Calculated change in volume per atom and distance to the site's neighbours for point defects in crystals that contain tantalum

Calculations with EAM in LAMMPS gave the change in volume per atom and distance to the site's neighbours of 12 point defects in crystals that contain tantalum shown in the table.

| crystal | crystal structure | defect | change in volume (%) | mean distance to neighbours (Å) |
|---|---|---|---|---|
| Ta2Co | I4/mcm | 12.5% Fe, −1% biaxial strain in the (001) plane | −0.027 | 2.594 |
| TaAl3 | Cu3Au type | Fe-doped, cell of 32 atoms | 2.243 | 2.808 |
| TaAlCo2 | Heusler | W-doped, cell of 32 atoms | −0.049 | 2.609 |
| Ta2Cu3 | I4/mmm | Ni-doped, cell of 25 atoms | −0.574 | 2.654 |
| TaMo | Cmmm | 6.25% Fe | −0.820 | 2.734 |
| Ta2Ni | I4/mcm | 12.5% Co | 0.237 | 2.596 |
| TaCo2 | cubic Laves | Ni-doped, cell of 24 atoms | −0.161 | 2.392 |
| Ta | bcc | 3.12% Mo | −0.488 | 2.867 |
| TaAl5CuW | P4/mmm | Ag-doped, cell of 32 atoms | 2.321 | 2.912 |
| TaCo6W | P-6m2 | 16.7% Ni, +0.75% biaxial strain in the (0001) plane | −0.173 | 2.555 |
| TaW | Cmmm | 12.5% Fe | −1.668 | 2.731 |
| TaWMo2 | Cmm2 | 11.1% Ti | −0.058 | 2.782 |

The values of distance to the site's neighbours give no clear indication of change in volume per atom here. The 3 crystals that contain aluminium have a mean change in volume per atom of 1.505 %. For the others, the mean is −0.415 %.